This table collects maximum shift of a host atom, outward shift of the neighbours and density of states near the Fermi level for 17 point defects in crystals that contain nitrogen, each calculated with PBEsol in Quantum ESPRESSO 7.5.

```json
[
  {"crystal": "B3PN2", "crystal structure": "P3m1", "defect": "B vacancy (next to 3 N), cell of 23 atoms", "max. shift of a host atom (Å)": 0.226, "mean outward shift of neighbours (Å)": 0.154, "DOS within 0.4 eV of the Fermi level (states/eV per atom)": 0.19},
  {"crystal": "ZrNbCN", "crystal structure": "R3m", "defect": "C vacancy, cell of 27 atoms", "max. shift of a host atom (Å)": 0.130, "mean outward shift of neighbours (Å)": 0.112, "DOS within 0.4 eV of the Fermi level (states/eV per atom)": 0.37},
  {"crystal": "Ta2Mo2CN3", "crystal structure": "P3m1", "defect": "Mo vacancy (site 1 of 2), cell of 31 atoms", "max. shift of a host atom (Å)": 0.177, "mean outward shift of neighbours (Å)": 0.083, "DOS within 0.4 eV of the Fermi level (states/eV per atom)": 0.40},
  {"crystal": "ScN", "crystal structure": "I4/mmm", "defect": "N vacancy, +1.6% biaxial strain in the (001) plane, cell of 31 atoms", "max. shift of a host atom (Å)": 0.088, "mean outward shift of neighbours (Å)": 0.081, "DOS within 0.4 eV of the Fermi level (states/eV per atom)": 0.15},
  {"crystal": "HfTi2CN2", "crystal structure": "P-3m1", "defect": "Ti vacancy, cell of 23 atoms", "max. shift of a host atom (Å)": 0.099, "mean outward shift of neighbours (Å)": 0.076, "DOS within 0.4 eV of the Fermi level (states/eV per atom)": 0.18},
  {"crystal": "La3InN", "crystal structure": "Pm-3m", "defect": "In vacancy, cell of 39 atoms", "max. shift of a host atom (Å)": 0.068, "mean outward shift of neighbours (Å)": 0.068, "DOS within 0.4 eV of the Fermi level (states/eV per atom)": 0.68},
  {"crystal": "Zr4Al2CN", "crystal structure": "P-3m1", "defect": "N vacancy, cell of 31 atoms", "max. shift of a host atom (Å)": 0.063, "mean outward shift of neighbours (Å)": 0.061, "DOS within 0.4 eV of the Fermi level (states/eV per atom)": 0.50},
  {"crystal": "Zr3Ti5N4", "crystal structure": "Amm2", "defect": "N vacancy (next to 4 Ti and 2 Zr), cell of 23 atoms", "max. shift of a host atom (Å)": 0.124, "mean outward shift of neighbours (Å)": 0.054, "DOS within 0.4 eV of the Fermi level (states/eV per atom)": 0.64},
  {"crystal": "VMoN2", "crystal structure": "P-6m2", "defect": "V vacancy, cell of 31 atoms", "max. shift of a host atom (Å)": 0.134, "mean outward shift of neighbours (Å)": 0.042, "DOS within 0.4 eV of the Fermi level (states/eV per atom)": 0.48},
  {"crystal": "ZrTi2N3", "crystal structure": "P-3m1", "defect": "Zr vacancy, cell of 23 atoms", "max. shift of a host atom (Å)": 0.086, "mean outward shift of neighbours (Å)": 0.042, "DOS within 0.4 eV of the Fermi level (states/eV per atom)": 0.35},
  {"crystal": "TaNbN", "crystal structure": "P3m1", "defect": "Nb vacancy, cell of 26 atoms", "max. shift of a host atom (Å)": 0.041, "mean outward shift of neighbours (Å)": 0.028, "DOS within 0.4 eV of the Fermi level (states/eV per atom)": 0.40},
  {"crystal": "TaMoN2", "crystal structure": "P-6m2", "defect": "Mo-on-Ta antisite, cell of 36 atoms", "max. shift of a host atom (Å)": 0.016, "mean outward shift of neighbours (Å)": 0.010, "DOS within 0.4 eV of the Fermi level (states/eV per atom)": 0.44},
  {"crystal": "ZrTiCN", "crystal structure": "R3m", "defect": "N-on-C antisite, cell of 28 atoms", "max. shift of a host atom (Å)": 0.021, "mean outward shift of neighbours (Å)": 0.008, "DOS within 0.4 eV of the Fermi level (states/eV per atom)": 0.30},
  {"crystal": "Ta2WMoN4", "crystal structure": "P3m1", "defect": "Ta-on-Mo antisite, cell of 32 atoms", "max. shift of a host atom (Å)": 0.024, "mean outward shift of neighbours (Å)": 0.001, "DOS within 0.4 eV of the Fermi level (states/eV per atom)": 0.28},
  {"crystal": "V4C3N", "crystal structure": "Pm-3m", "defect": "V vacancy (next to 4 C and 2 N), cell of 31 atoms", "max. shift of a host atom (Å)": 0.089, "mean outward shift of neighbours (Å)": -0.016, "DOS within 0.4 eV of the Fermi level (states/eV per atom)": 0.49},
  {"crystal": "ZrHfN2", "crystal structure": "P4/mmm", "defect": "Hf-on-Zr antisite, cell of 32 atoms", "max. shift of a host atom (Å)": 0.034, "mean outward shift of neighbours (Å)": -0.033, "DOS within 0.4 eV of the Fermi level (states/eV per atom)": 0.30},
  {"crystal": "TiMoN", "crystal structure": "P3m1", "defect": "Ti-on-Mo antisite, cell of 27 atoms", "max. shift of a host atom (Å)": 0.039, "mean outward shift of neighbours (Å)": -0.038, "DOS within 0.4 eV of the Fermi level (states/eV per atom)": 0.44}
]
```

At the top of the range in outward shift of the neighbours stands the B vacancy in B3PN2 with 0.154 Å. At the bottom stands the Ti-on-Mo antisite in TiMoN with −0.038 Å. As a rule, the entries with a larger outward shift of the neighbours are also those with a larger maximum shift of a host atom. The N vacancy in ScN and the V vacancy in VMoN2 go against this: the N vacancy in ScN has the larger outward shift of the neighbours of the two (0.081 Å against 0.042 Å), yet its maximum shift of a host atom is smaller, 0.088 Å against 0.134 Å. Another case runs against the tendency. The outward shift of the neighbours of the N vacancy in Zr4Al2CN (0.061 Å) is larger than that of the V vacancy in V4C3N (−0.016 Å), whereas the maximum shift of a host atom of the N vacancy in Zr4Al2CN (0.063 Å) is smaller than the maximum shift of a host atom of the V vacancy in V4C3N (0.089 Å).